A comparison of densities of states near the Fermi level across crystals that contain tin

For this report I calculated the densities of states near the Fermi level of 16 crystals that contain tin, using PBE in Quantum ESPRESSO, and the results are gathered in the table below. Unlike the other columns, the mean atomic mass comes straight from the formula rather than from the calculations.

| crystal | mean atomic mass (u) | DOS within 0.2 eV of the Fermi level (states/eV per atom) |
|---|---|---|
| Si3Ge3Sn2 (R3m) | 67 | 0.054 |
| Si2GeSn (R3m) | 62 | 0.059 |
| Ge3Sn2 (R-3m) | 91 | 0.070 |
| In2CdSnO6 (P-6m2) | 56 | 0.101 |
| Mg2CdSn2S5 (I4/mmm) | 56 | 0.147 |
| Ge3SnPb2 (I-4m2) | 125 | 0.160 |
| Cd2Sn2TeS3 (Pmmm) | 86 | 0.202 |
| TaSnS8 (P422) | 56 | 0.205 |
| MgCoSn2H6 (Amm2) | 33 | 0.226 |
| SrSnS3 (Amm2) | 61 | 0.255 |
| LiSn (P2/m) | 63 | 0.288 |
| SnGeSiC (Cm) | 58 | 0.306 |
| SnGeSiC (Pmm2) | 58 | 0.318 |
| InSn5 (F222) | 118 | 0.510 |
| Ni3Sn (Fm-3m) | 74 | 0.727 |
| La2Au2SnAs (P-6m2) | 144 | 0.783 |

The density of states near the Fermi level ranges from 0.054 states/eV per atom for Si3Ge3Sn2 up to 0.783 states/eV per atom for La2Au2SnAs. I could not find a clear connection between the density of states near the Fermi level and the mean atomic mass in these results.